Crystals that contain barium: density, volume per atom and formation energy

The table lists the density, volume per atom and formation energy of 12 crystals that contain barium, calculated with PET-OMat-S in UPET. The mean atomic mass in the table is not a result of the calculations. It follows directly from the chemical formula.

| crystal | structure | mean atomic mass (u) | density (g/cm³) | volume per atom (Å³) | formation energy (eV/atom) |
|---|---|---|---|---|---|
| Ba2FeTe3 | P-6 | 118.88 | 3.9 | 50.3 | -0.776 |
| BaSrSn | half-Heusler | 114.55 | 4.1 | 46.8 | -0.580 |
| Ba3NaN | P6_3/mmc | 89.80 | 3.4 | 43.6 | -0.291 |
| Ba4Te3S | Pm-3m | 120.52 | 4.8 | 42.1 | -1.812 |
| K3BaSe2Br | P4/mmm | 70.35 | 2.8 | 41.5 | -1.478 |
| BaSr3Pb4 | Cm | 153.62 | 6.5 | 39.0 | -0.564 |
| Ba3Cd2As4 | C2/m | 104.06 | 5.6 | 30.7 | -0.839 |
| Cs2BaTiS4 | P-3m1 | 72.41 | 4.0 | 30.1 | -1.165 |
| BaGa2As2 | P2_1/c | 85.32 | 5.3 | 26.9 | -0.639 |
| Ba2TaSbS6 | R-3 | 76.97 | 4.9 | 25.8 | -1.211 |
| Ba3Hf3Al2C2 | P-4m2 | 102.54 | 6.7 | 25.4 | 0.297 |
| BaRh2 | cubic Laves | 114.38 | 9.1 | 21.0 | -0.051 |

- The density is highest for BaRh2 and lowest for K3BaSe2Br.
- There is a tendency for the density to be lower where the volume per atom is larger.
- A departure from this pattern appears for BaSrSn and K3BaSe2Br. The volume per atom is larger for BaSrSn (46.8 Å³) than for K3BaSe2Br (41.5 Å³), yet the density is higher for BaSrSn (4.1 g/cm³) than for K3BaSe2Br (2.8 g/cm³).
- BaSrSn is denser than K3BaSe2Br despite a larger volume per atom. Its mean atomic mass is 114.55 u, whereas that of K3BaSe2Br is 70.35 u. Density is the ratio of mean atomic mass to volume per atom. The greater mass of BaSrSn therefore explains its higher density.